Listed: minimum direct gap, surface energy, electron affinity and ionisation energy of 8 films that contain oxygen. All values were calculated with optB88-vdW in SIESTA 5.4.2.

```
crystal       crystal structure    film  minimum direct gap (eV)  surface energy (J/m²)  electron affinity (eV)  ionisation energy (eV)
SiO2(100)              P4_2/mnm   6.4 Å                     4.39                    1.6                    4.57                    8.92
ZrO2(001)              I4_1/amd  13.3 Å                     3.11                    1.4                    2.94                    5.90
HfO2(010)              P2_12_12   7.7 Å                     2.30                    2.9                    1.63                    3.86
ZnO(10-10)             wurtzite  11.4 Å                     1.14                    1.3                    4.71                    5.85
CdSnO3(100)                C2/m  11.6 Å                     0.74                    0.8                    6.29                    7.02
Cd2SnO4(010)               Pbam  10.1 Å                     0.62                    1.2                    5.54                    6.16
Rh2O3(0001)                R-3c   6.9 Å                     0.37                    1.6                    4.79                    5.11
CuAgO(100)               P4_322   4.4 Å                     0.25                    0.9                    5.15                    5.40
```

The highest surface energy in the table is found for HfO2(010) (2.9 J/m²), the lowest for CdSnO3(100) (0.8 J/m²). As a rule, the electron affinity falls as the surface energy rises in this table. Rh2O3(0001) and ZrO2(001) run against this. Rh2O3(0001) has the higher surface energy (1.6 J/m² against 1.4 J/m²), but its electron affinity, 4.79 eV, is larger than the 2.94 eV of ZrO2(001).